## Table of longitudinal speed of sound and bulk modulus, crystals of space group P31m

Below are 17 crystals of space group P31m. For each, longitudinal speed of sound and bulk modulus were calculated with PET-OMAD-S, using UPET. These calculations do not show whether all of these crystals can be made. Some exist only on paper.

| crystal | longitudinal speed of sound (km/s) | bulk modulus (GPa) |
|---|---|---|
| Zn6P3I2Br | 3.233 | 31.0 |
| Zn6Te5S | 3.887 | 52.3 |
| GaIn5As6 | 3.987 | 54.2 |
| Be5CdTe6 | 4.200 | 54.4 |
| Zn2CdHg3Se3S3 | 3.534 | 58.3 |
| Zn6TeS5 | 4.928 | 69.8 |
| Al6As5N | 5.968 | 79.5 |
| Al6As2PN3 | 6.769 | 106.4 |
| In6PN5 | 5.204 | 115.3 |
| Y2Ga3InN6 | 5.827 | 137.4 |
| Al2GaIn3N6 | 6.514 | 155.8 |
| Sc5AlN6 | 8.454 | 164.1 |
| Hf3TiSi2C6 | 5.643 | 165.4 |
| NbV5C3 | 7.149 | 210.8 |
| Al5BN6 | 10.943 | 216.1 |
| Ta5NbC3 | 5.096 | 223.4 |
| AlB5N6 | 14.019 | 328.9 |

- The bulk modulus is highest for AlB5N6 (328.9 GPa) and lowest for Zn6P3I2Br (31.0 GPa).
- Crystals with a higher bulk modulus mostly have a higher longitudinal speed of sound as well.
- Compare Ta5NbC3 and Al6As2PN3. For Ta5NbC3, the bulk modulus is 223.4 GPa, for Al6As2PN3 it is 106.4 GPa. So the bulk modulus of Ta5NbC3 is higher. But the longitudinal speed of sound of Ta5NbC3, 5.096 km/s, is lower than that of Al6As2PN3, 6.769 km/s.